For 7 crystals of space group I4_1md that contain nitrogen, the density and lattice parameter a were calculated in VASP with PBEsol, and the table collects the results.

```
crystal,density (g/cm³),a (Å)
TaN,15.2,2.890
WMoN,13.7,4.238
TiWN,11.6,4.212
NbN,8.3,2.885
VMoN,8.1,4.125
TiMoN,7.4,4.190
NbNO,5.2,3.908
```

We saw no clear link between the lattice parameter a and the density of these crystals. WMoN had the largest lattice parameter a, 4.238 Å, and NbN the smallest, 2.885 Å. The mean lattice parameter a was 4.184 Å for the 3 crystals that contain molybdenum, against 3.474 Å for the rest. TiWN and TiMoN had nearly the same lattice parameter a, 4.212 Å and 4.190 Å, but clearly different density: 11.6 g/cm³ against 7.4 g/cm³.